### Computed ionisation energy, electron affinity and band gap of films with (001) faces

Below you will find 9 films with (001) faces with their ionisation energy, electron affinity and band gap, all of them computed with PBE0@PBE in GPAW 26.7.0. The relaxation of the structures was done separately, with PBE, before these calculations.

```
crystal      crystal structure    film  ionisation energy (eV)  electron affinity (eV)  band gap (eV)
TlBr(001)            rock salt  13.5 Å                    6.44                    2.26            4.2
BiS2(001)                 C2/m  22.0 Å                    5.84                    3.37            2.5
ZrHfO4(001)             P2_1/c  10.8 Å                    8.12                    2.04            6.1
PbSe(001)            rock salt   9.3 Å                    5.18                    3.31            1.9
ZnP2O6(001)               C2/c   4.7 Å                   10.03                    4.62            5.4
ZrO2(001)               P2_1/c   8.0 Å                    8.75                    2.16            6.6
AgCl(001)            rock salt  11.2 Å                    7.21                    3.83            3.4
KNaTe(001)                Pnma   4.7 Å                    4.10                    0.90            3.2
RuTe2(001)                Pa-3  12.9 Å                    5.79                    4.24            1.6
```

Crystals with a larger band gap mostly have a higher ionisation energy as well. Compare KNaTe(001) and RuTe2(001): the band gap is larger for KNaTe(001) (3.2 eV, against 1.6 eV), but the ionisation energy is lower (4.10 eV, against 5.79 eV). ZnP2O6(001) has the highest ionisation energy in the table, 10.03 eV, and KNaTe(001) the lowest, 4.10 eV.